Below are calculated elastic constant C13, minimum optical phonon frequency, volume per atom and maximum zone-centre phonon frequency without LO shift for 12 crystals of space group P4/mmm. The calculations used MACE-MPA-0 and ran in MACE.

<table>
<tr><th>crystal</th><th>C13 (GPa)</th><th>min. optical phonon at Γ (cm⁻¹)</th><th>volume per atom (Å³)</th><th>max. phonon at Γ, no LO shift (cm⁻¹)</th></tr>
<tr><td>HfNiPb5</td><td>54.9</td><td>−42.92</td><td>26.07</td><td>105.0</td></tr>
<tr><td>TaNbRu2</td><td>142.9</td><td>74.59</td><td>16.23</td><td>183.1</td></tr>
<tr><td>TiNi2W</td><td>158.0</td><td>87.29</td><td>13.30</td><td>186.8</td></tr>
<tr><td>Fe6AuPt</td><td>144.1</td><td>81.42</td><td>13.30</td><td>208.9</td></tr>
<tr><td>Co3NiCu4</td><td>127.4</td><td>74.86</td><td>11.45</td><td>248.8</td></tr>
<tr><td>Ti2RuMo</td><td>96.2</td><td>135.75</td><td>15.23</td><td>278.8</td></tr>
<tr><td>CaMgNb2P4</td><td>25.5</td><td>−86.21</td><td>18.25</td><td>420.2</td></tr>
<tr><td>HfNbCN</td><td>151.3</td><td>134.45</td><td>11.52</td><td>493.5</td></tr>
<tr><td>ZrTiN2</td><td>140.0</td><td>143.73</td><td>11.13</td><td>510.1</td></tr>
<tr><td>Mg2Cd2SO3</td><td>75.0</td><td>−176.06</td><td>14.00</td><td>585.3</td></tr>
<tr><td>Ba2CeSnO6</td><td>66.5</td><td>−58.22</td><td>16.24</td><td>651.9</td></tr>
<tr><td>HfCrC2</td><td>78.1</td><td>−226.71</td><td>10.64</td><td>660.8</td></tr>
</table>

The minimum optical phonon frequency and the elastic constant C13 tend to rise together. Where the minimum optical phonon frequency is higher, the elastic constant C13 is usually higher too. The tendency does not hold for HfNiPb5 and HfCrC2. With −42.92 cm⁻¹ against −226.71 cm⁻¹, HfNiPb5 has the higher minimum optical phonon frequency, but with 54.9 GPa against 78.1 GPa, its elastic constant C13 is lower.

3 crystals in the table contain titanium. Their mean minimum optical phonon frequency is 122.26 cm⁻¹. For the rest, it is −24.98 cm⁻¹. ZrTiN2 has the highest minimum optical phonon frequency in the table, at 143.73 cm⁻¹. HfCrC2 has the lowest, at −226.71 cm⁻¹. Look for negative numbers among the phonon frequencies. Each one stands for an imaginary frequency. Its presence means this form of the crystal is not stable.